For 14 crystals of space group P-43m, the transverse speed of sound and mean nearest-neighbour distance were calculated with WC. The calculations were run in SIESTA, and the results are collected in the table below.

| crystal | transverse speed of sound (km/s) | mean nearest-neighbour distance (Å) |
|---|---|---|
| Hg4Te3S | 1.42 | 2.65 |
| ZnCd3Te4 | 1.52 | 2.72 |
| ZnCd3Se4 | 1.78 | 2.54 |
| ZnCd3S4 | 2.09 | 2.42 |
| Ga3InSb4 | 2.16 | 2.70 |
| Zn3CdO4 | 2.54 | 2.01 |
| AlIn3P4 | 2.87 | 2.46 |
| Ga4As3P | 2.99 | 2.42 |
| Si3As4 | 3.15 | 2.42 |
| Si5Sn3 | 3.19 | 2.48 |
| Al3InP4 | 3.69 | 2.41 |
| Si7Ge | 4.67 | 2.37 |
| Si7C | 5.31 | 2.13 |
| SiC7 | 10.03 | 1.64 |

Where the transverse speed of sound is higher, the mean nearest-neighbour distance is mostly smaller. The tendency does not hold for Si5Sn3 and Zn3CdO4: Si5Sn3 has the higher transverse speed of sound, 3.19 km/s against 2.54 km/s, but a larger mean nearest-neighbour distance, 2.48 Å against 2.01 Å. Down the group, the transverse speed of sound falls at each step: ZnCd3S4 2.09 km/s, ZnCd3Se4 1.78 km/s, ZnCd3Te4 1.52 km/s. The transverse speed of sound ranges from 1.42 km/s for Hg4Te3S to 10.03 km/s for SiC7. A mean transverse speed of sound of 5.27 km/s is found for the 5 crystals that contain silicon. The rest of the table gives a mean of 2.34 km/s.